# Table of bulk modulus, shear modulus and minimum optical phonon frequency for crystals that contain aluminium

The table lists the bulk modulus, shear modulus and minimum optical phonon frequency of 8 crystals that contain aluminium, which we calculate with PET-OMAD-S in UPET. The column of mean atomic masses needs no calculation, since the formula fixes it.

```
crystal            mean atomic mass (u)  bulk modulus (GPa)  shear modulus (GPa)  min. optical phonon at Γ (cm⁻¹)
Ta3Al5 (P4/mmm)                      85               138.3                   74                             88.5
Al6CuRu5 (Cmmm)                      61               185.9                  101                            122.3
NbAl12 (Im-3)                        32                91.5                   35                            122.2
AlAs (P4_2/mnm)                      51                61.9                   17                             30.6
Zr4AlCdC2 (P-6m2)                    66               103.4                   57                             52.0
AlIn3Sb2N2 (Pmm2)                    80                64.7                   10                             26.1
Sc3Al2N5 (C2/m)                      26               213.4                  157                            189.4
Sc2AlC2 (I4/mmm)                     28               126.7                   98                            186.5
```

The minimum optical phonon frequency is highest for Sc3Al2N5, at 189.4 cm⁻¹, and lowest for AlIn3Sb2N2, at 26.1 cm⁻¹. Sorting the rows by shear modulus shows that the minimum optical phonon frequency mostly grows along with it, so a higher shear modulus tends to mean a higher minimum optical phonon frequency. Ta3Al5 and NbAl12 go against this tendency. The shear modulus of Ta3Al5 is higher (74 GPa against 35 GPa), yet its minimum optical phonon frequency is lower (88.5 cm⁻¹ against 122.2 cm⁻¹).